Table of net spin moments per atom for crystals of space group Fm-3m

The net spin moments per atom in this table were calculated for 17 crystals of space group Fm-3m with LDA. The calculations were run in SIESTA. All structures used here had first been relaxed with PBE. The mean atomic mass is taken from the formula of each crystal, not from the calculations.

```
crystal      net moment per atom (μB)  mean atomic mass (u)
HfMnF6                          0.625                    43
HfCrF6                          0.500                    43
K2CoAgF6                        0.311                    36
KTl2MoF6                        0.300                    66
KIn2MoF6                        0.300                    48
KAl2MoF6                        0.300                    30
Ba2CoMoO6                       0.299                    53
CrMoTe6                         0.263                   114
HfNiF6                          0.250                    44
Sr2RuSnO6                       0.201                    49
CrMoSe6                         0.194                    78
Sr2CoWS6                        0.126                    61
Cs2LiMnC6N6                     0.125                    30
Ba2CaOsO6                       0.107                    60
CrMoS6                          0.106                    43
Y2AlFeO6                        0.100                    36
Sr2OsGeO6                       0.000                    53
```

For the crystals listed, the mean atomic mass and the net spin moment per atom appear to be unrelated in any clear way. At 0.625 μB, the net spin moment per atom of HfMnF6 is the largest listed here. The smallest value, 0.000 μB, is that of Sr2OsGeO6.

The series CrMoS6 0.106 μB, CrMoSe6 0.194 μB, CrMoTe6 0.263 μB replaces one element by the next heavier one in its group, and the net spin moment per atom increases each time. Averaged over the 3 crystals that contain hafnium, the net spin moment per atom is 0.458 μB, compared with 0.195 μB for the rest.